# Crystals that contain tantalum, computed density and mean nearest-neighbour distance

Calculated values of density and mean nearest-neighbour distance for 16 crystals that contain tantalum follow. Method: MACE-MPA-0. Program: MACE 0.3.16. Mean atomic mass is taken from the formula, not from the calculations.

```
crystal             mean atomic mass (u)  density (g/cm³)  mean nearest-neighbour distance (Å)
TaVO4 (Pmma)                       49.31            4.350                                1.875
Sr2TaAlS6 (C2/m)                   57.55            4.366                                2.528
Y3TaO7 (Cmcm)                      50.88            6.233                                2.109
ScTaO4 (P-1)                       48.32            7.084                                1.981
Ta2NiO6 (P4_2/mnm)                 57.40            8.149                                2.004
LuTaO4 (C2)                        69.99            9.109                                1.979
TiTaCo8Cu2 (R3m)                   68.95            9.477                                2.463
ScTaN2 (P6_3/mmc)                  63.48            9.727                                2.212
TaCrMoC3 (P3m1)                    60.82           10.071                                2.112
TaMoCN (Pmm2)                      75.73           11.798                                2.196
TaAg3 (Fm-3m)                     126.14           11.894                                2.839
Ta2Ni3 (P4/nmm)                   107.60           12.917                                2.597
HfTaC2 (P4/mmm)                    95.87           13.503                                2.271
Ta3W2C5 (Immm)                     97.06           14.775                                2.207
Ta4Nb (I4/m)                      163.34           14.812                                2.860
Ta6AlPt (Pm-3)                    163.47           15.842                                2.615
```

TaVO4 sits at the bottom in mean nearest-neighbour distance with 1.875 Å. Ta4Nb sits at the top with 2.860 Å. A larger mean nearest-neighbour distance mostly goes with a higher mean atomic mass in this table. Sr2TaAlS6 has a larger mean nearest-neighbour distance than TaMoCN (2.528 Å against 2.196 Å). Its mean atomic mass is nevertheless lower: 57.55 u against 75.73 u. Likewise, Y3TaO7 has a larger mean nearest-neighbour distance than LuTaO4 (2.109 Å, 1.979 Å), and still its mean atomic mass of 50.88 u is lower than the 69.99 u found for LuTaO4.

Calculations of this kind say nothing about synthesis. Some of the crystals listed exist only on paper.